# Crystals of space group P4/nmm, with calculated band gap, minimum optical phonon frequency and maximum zone-centre phonon frequency without LO shift

The following 9 crystals of space group P4/nmm were calculated with LDA in VASP 6.6.1, and the table reports their band gap, minimum optical phonon frequency and maximum zone-centre phonon frequency without LO shift.

```
crystal,band gap (eV),min. optical phonon at Γ (cm⁻¹),"max. phonon at Γ, no LO shift (cm⁻¹)"
BaAgTeF,1.6,30.7,248.1
BaCdAsF,0.8,63.0,262.1
KMgSb,1.3,77.3,271.9
BaCdPF,1.0,63.5,300.0
BaCuSF,1.4,57.5,311.6
TiCu,0.0,187.7,315.7
PbO,1.0,91.0,443.3
SnO,0.0,122.1,484.7
LiNiBC,0.0,-59.5,1248.8
```

A larger band gap usually goes with a lower maximum zone-centre phonon frequency without LO shift in this table. One departure concerns BaCuSF and BaCdAsF. The band gap is 1.4 eV for BaCuSF and 0.8 eV for BaCdAsF, while the maximum zone-centre phonon frequency without LO shift is 311.6 cm⁻¹ and 262.1 cm⁻¹ respectively, so the maximum zone-centre phonon frequency without LO shift of BaCuSF is higher despite the larger band gap.

By convention, imaginary phonon frequencies are reported in the table as negative numbers. A structure with such a frequency is not stable in its present form.